We report calculated longitudinal speed of sound, Young's modulus and elastic constant C33 for 12 crystals of space group R3m that contain phosphorus. Calculations used MACE-MPA-0 in MACE. Unlike the other columns, the mean atomic mass follows from the chemical formula rather than from calculation.

```
crystal	longitudinal speed of sound (km/s)	mean atomic mass (u)	Young's modulus (GPa)	C33 (GPa)
Al2PN	8.25	24.7	137.82	262.1
Al5P4N	7.97	27.3	105.34	200.1
Al5AsP3N	7.13	31.7	88.05	193.6
Al2AsP	6.87	40.0	102.40	162.3
BeGeAsP	5.79	46.9	103.07	172.6
Ga5AsP3N	5.25	53.0	89.49	157.7
GaInP2	5.19	61.6	87.85	135.6
Cu4GeP10	4.97	42.4	82.10	150.9
Ga5As2P2N	4.91	57.4	78.63	151.2
Mg2PCl	4.74	28.8	23.57	37.4
In5AsP3N	4.56	75.6	70.88	128.2
CsScPBr	3.66	72.2	39.46	63.2
```

Al2PN has the highest longitudinal speed of sound in the table (8.25 km/s), and CsScPBr has the lowest longitudinal speed of sound (3.66 km/s). Crystals with a higher longitudinal speed of sound tend to have a higher elastic constant C33. Compared with Ga5As2P2N, GaInP2 has a higher longitudinal speed of sound (5.19 km/s against 4.91 km/s), while its elastic constant C33 is lower (135.6 GPa against 151.2 GPa). Averaged over the 4 crystals that contain aluminium, the longitudinal speed of sound is 7.55 km/s. The other crystals average 4.88 km/s.